Computed band gaps for crystals of space group P3m1

Calculation setup: G0W0@PBEsol, code VASP 6.6.1. The table gives band gaps for 13 crystals of space group P3m1. Structures were not relaxed at this level but taken from a PBEsol relaxation. Mean atomic mass comes from the formula alone, not from the calculations.

| crystal | mean atomic mass (u) | band gap (eV) |
|---|---|---|
| YAlN2 | 36.0 | 2.73 |
| Zn3CdTeS3 | 66.5 | 0.87 |
| BeCd3Se2S2 | 71.0 | 1.67 |
| YAl2InN4 | 39.2 | 2.25 |
| ScAl2N3 | 23.5 | 4.17 |
| Ca2PCl | 36.6 | 2.89 |
| Ca2BiCl | 81.1 | 1.48 |
| YGaN2 | 46.7 | 1.74 |
| Ca2SbCl | 59.3 | 2.01 |
| ScAlGaN3 | 30.6 | 2.62 |
| In2BN3 | 47.1 | 0.89 |
| Ca2AsCl | 47.6 | 2.48 |
| AlIn2P3 | 58.3 | 1.90 |

Band gap and mean atomic mass run against each other here: a larger band gap mostly comes with a lower mean atomic mass. The tendency breaks for Ca2SbCl and In2BN3. Although the band gap of Ca2SbCl (2.01 eV) is larger than that of In2BN3 (0.89 eV), the mean atomic mass of Ca2SbCl (59.3 u) is higher than that of In2BN3 (47.1 u). Mean band gap: 2.73 eV for the 5 crystals that contain aluminium, 1.75 eV for the remaining ones. Whether every crystal listed can be made is not something these calculations tell you. Some are known only as calculated structures.